# Table of volume per atom, band gap and density for crystals of space group Imm2

For 8 crystals of space group Imm2, this entry gives volume per atom, band gap and density as obtained from AM05 calculations in VASP. As a rule, band gaps from AM05 fall below the measured ones.

| crystal | volume per atom (Å³) | band gap (eV) | density (g/cm³) |
|---|---|---|---|
| B3P2N | 9.492 | 0.55 | 3.160 |
| TaNbN2 | 10.695 | 0.00 | 11.717 |
| Al3P2N | 16.457 | 0.24 | 2.639 |
| Ga3P2N | 16.784 | 0.35 | 4.702 |
| Si2Ge | 21.013 | 0.49 | 3.393 |
| GaIn2As3 | 26.446 | 0.00 | 5.485 |
| In3SbAsP | 29.476 | 0.00 | 5.372 |
| GaIn2Sb3 | 32.834 | 0.00 | 5.602 |

No uniform direction appears in the band gap down the group: B3P2N 0.55 eV, Al3P2N 0.24 eV, Ga3P2N 0.35 eV. The band gap and the density mostly move in opposite directions in this table. Si2Ge runs against this tendency: its band gap of 0.49 eV is larger than that of Al3P2N (0.24 eV), yet its density, 3.393 g/cm³, is higher than the 2.639 g/cm³ of Al3P2N. Split by whether they contain indium, the crystals give mean band gaps of 0.00 eV for the 3 that do and 0.33 eV for the others.